Below are calculated values for 17 crystals of space group R-3m. The table gives the band gaps, computed with HSE06@PBE in GPAW 26.7.0. All structures come from an earlier relaxation with PBEsol. The formula alone gives the mean atomic mass. No calculation was needed for it.

| crystal | mean atomic mass (u) | band gap (eV) |
|---|---|---|
| Li4AsCl | 23 | 1.064 |
| Ag2HCl | 63 | 1.104 |
| GeC | 42 | 1.139 |
| InBN2 | 38 | 1.273 |
| Rb3Au3Sb2 | 136 | 1.528 |
| RhAgO2 | 61 | 1.902 |
| Ag2Ge2O3 | 58 | 2.044 |
| Ag2BrCl | 83 | 2.052 |
| Na3LiNb4N8 | 35 | 2.089 |
| Sr2AsI | 94 | 2.115 |
| SrMgSe2 | 67 | 3.205 |
| Si5GeN8 | 23 | 3.708 |
| SrCN2 | 32 | 4.397 |
| CaCN2 | 20 | 4.856 |
| NaN3 | 16 | 5.302 |
| ZrHfO4 | 56 | 5.527 |
| Cs2BrCl | 95 | 5.772 |

The band gap ranges from 1.064 eV for Li4AsCl to 5.772 eV for Cs2BrCl. In this table, the band gap and the mean atomic mass show no clear relation.